**Maximum zone-centre phonon frequency without LO shift and band gap computed for crystals that contain potassium**

What follows are calculated maximum zone-centre phonon frequency without LO shift and band gap for 11 crystals that contain potassium. I did the calculations in the unnamed plane-wave code at the PBE level.

```
crystal               max. phonon at Γ, no LO shift (cm⁻¹)  band gap (eV)
K2SiF6 (Fm-3m)                                         692           7.18
KNbO3 (Amm2)                                           606           2.24
KLiAu2S2 (Amm2)                                        322           1.87
K2SnPbCl6 (P4/mmm)                                     237           1.40
K2Ag2GeSe4 (Fddd)                                      269           1.10
K2PtC2 (P-3m1)                                        1782           0.94
KIn9Co2 (P6/mmm)                                       239           0.00
KLaCr2O6 (P4/mmm)                                      535           0.00
KBa3Ru2O9 (P6_3/mmc)                                   748           0.00
K2SiPbTe4 (C2/m)                                       238           0.00
KTe2O6 (Fd-3m)                                         549           0.00
```

Band gap and maximum zone-centre phonon frequency without LO shift don't seem to be connected here in any obvious way. I would expect the measured band gaps to be larger, since PBE usually underestimates them. Whether all these crystals can be made is not something these calculations reveal, and some of them exist only on paper.